Transverse speed of sound, Young's modulus and mean nearest-neighbour distance of crystals that contain selenium

The table lists 8 crystals that contain selenium. For each, it gives the transverse speed of sound, Young's modulus and mean nearest-neighbour distance. All values were calculated with PET-OMAD-S in UPET 0.3.1.

```
crystal,transverse speed of sound (km/s),Young's modulus (GPa),mean nearest-neighbour distance (Å)
LiGaSeS (Cm),2.1,41.9,2.29
Sc4Se3N (Pm-3m),3.4,150.4,2.60
Cd3PbSe4 (Pm-3m),1.9,72.6,2.88
TlBiTeSe (R3m),1.5,45.4,3.05
Hg6Te3Se2S (P3m1),1.2,33.9,2.68
TiSn3Se4S4 (Cm),2.1,56.5,2.54
Sc4SeS3 (Pm-3m),3.6,138.0,2.61
LiZnPTe3Se (P1),1.4,24.4,2.42
```

The top value of the transverse speed of sound belongs to Sc4SeS3: 3.6 km/s. The bottom value belongs to Hg6Te3Se2S: 1.2 km/s. The Young's modulus and the transverse speed of sound tend to rise together. A higher Young's modulus usually comes with a higher transverse speed of sound. Some crystals may not follow. An exception is Cd3PbSe4 compared with LiGaSeS. Its Young's modulus is higher: 72.6 GPa versus 41.9 GPa. Its transverse speed of sound is lower: 1.9 km/s versus 2.1 km/s. 3 of the crystals contain tellurium. Their mean transverse speed of sound is 1.4 km/s. For the others it is 2.6 km/s.

Some crystals in this list exist only on paper. Whether the others can all be made is not shown by these calculations.